The minimum direct gap, formation energy and volume per atom shown here were obtained from PBEsol calculations in VASP for 18 crystals of space group Imm2. No calculation was needed for the mean atomic mass, as it was obtained from the formula of each crystal.

<table>
<tr><th>crystal</th><th>mean atomic mass (u)</th><th>minimum direct gap (eV)</th><th>formation energy (eV/atom)</th><th>volume per atom (Å³)</th></tr>
<tr><td>Zn3CdO4</td><td>46.57</td><td>0.408</td><td>-1.28</td><td>12.36</td></tr>
<tr><td>Al2Ga3Sb3As2</td><td>77.83</td><td>0.252</td><td>-0.18</td><td>26.35</td></tr>
<tr><td>GaInCu2O4</td><td>46.95</td><td>0.613</td><td>-1.27</td><td>12.29</td></tr>
<tr><td>AlIn4AsP4</td><td>68.51</td><td>0.725</td><td>-0.25</td><td>24.84</td></tr>
<tr><td>Al2Ga3Sb3P2</td><td>69.04</td><td>0.292</td><td>-0.20</td><td>25.10</td></tr>
<tr><td>LaSc3S6</td><td>46.61</td><td>0.921</td><td>-1.91</td><td>21.63</td></tr>
<tr><td>Si4SnC5</td><td>29.11</td><td>0.918</td><td>-0.01</td><td>11.30</td></tr>
<tr><td>MgZn3O4</td><td>35.56</td><td>1.454</td><td>-1.76</td><td>11.28</td></tr>
<tr><td>Ga2B3AsN4</td><td>30.28</td><td>0.317</td><td>-0.35</td><td>9.38</td></tr>
<tr><td>Rb2TiBr2Cl4</td><td>57.82</td><td>1.537</td><td>-1.79</td><td>28.51</td></tr>
<tr><td>Al3B2As3P2</td><td>38.93</td><td>0.319</td><td>-0.14</td><td>18.00</td></tr>
<tr><td>Al2GaIn2P5</td><td>50.82</td><td>1.416</td><td>-0.38</td><td>22.19</td></tr>
<tr><td>Sn2Pb4P2O13</td><td>63.63</td><td>1.384</td><td>-1.60</td><td>12.38</td></tr>
<tr><td>HfSiGeSnO8</td><td>43.83</td><td>1.958</td><td>-2.39</td><td>10.44</td></tr>
<tr><td>HfSi2GeO8</td><td>36.27</td><td>2.767</td><td>-2.64</td><td>9.43</td></tr>
<tr><td>Na3LiAgBr2Cl3</td><td>44.99</td><td>2.951</td><td>-1.47</td><td>21.92</td></tr>
<tr><td>Zn3Pb5O8</td><td>85.01</td><td>1.639</td><td>-1.12</td><td>18.90</td></tr>
<tr><td>AlGa2In2P5</td><td>55.09</td><td>1.209</td><td>-0.34</td><td>22.17</td></tr>
</table>

The largest minimum direct gap in the table was found for Na3LiAgBr2Cl3, at 2.951 eV, while the smallest minimum direct gap was that of Al2Ga3Sb3As2, at 0.252 eV. I found that a higher formation energy usually went together with a smaller minimum direct gap. An exception to this was Zn3Pb5O8: its formation energy (-1.12 eV/atom) was higher than that of LaSc3S6 (-1.91 eV/atom), but its minimum direct gap (1.639 eV) was larger than that of LaSc3S6 (0.921 eV). A second departure from the tendency appeared for Si4SnC5 against Ga2B3AsN4. The higher formation energy belonged to Si4SnC5 (-0.01 eV/atom, compared with -0.35 eV/atom for Ga2B3AsN4), but the minimum direct gap we calculated for Si4SnC5 (0.918 eV) is larger than that for Ga2B3AsN4 (0.317 eV).